**Point defects in crystals that contain antimony: density of states near the Fermi level, distance to the site's neighbours and change in volume per atom**

Calculated values of density of states near the Fermi level, distance to the site's neighbours and change in volume per atom for 8 point defects in crystals that contain antimony follow. Method: PBE, program: unnamed code.

```
crystal       crystal structure                                         defect  DOS within 0.4 eV of the Fermi level (states/eV per atom)  mean distance to neighbours (Å)  change in volume (%)
InCoCuSb                 Pmn2_1                     Hg-doped, cell of 32 atoms                                                       0.62                            2.688                  0.11
BaCaSb4                      Pm                     Ge-doped, cell of 24 atoms                                                       0.27                            2.825                 -0.96
Sr4Sn2BiSbP4               I4mm                     Ca-doped, cell of 24 atoms                                                       0.30                            3.106                 -1.22
AlIn5Sb4N2                   Pm                                         20% Ge                                                       0.30                            1.923                 -1.49
NiSb3                      Im-3                                         25% Fe                                                       0.42                            2.539                 -1.51
GaInSbAs                    R3m                      S-doped, cell of 28 atoms                                                       0.12                            2.626                 -1.68
HfTiSbP                  P6_3mc                      C-doped, cell of 32 atoms                                                       0.41                            2.286                 -1.83
Ni3Sn2Sb2                  C2/m  25% Si, −1% biaxial strain in the (001) plane                                                       0.41                            2.456                 -2.75
```

The density of states near the Fermi level and the distance to the site's neighbours do not follow each other in any clear way here. The density of states near the Fermi level is highest for Hg-doped InCoCuSb at 0.62 states/eV per atom and lowest for S-doped GaInSbAs at 0.12 states/eV per atom.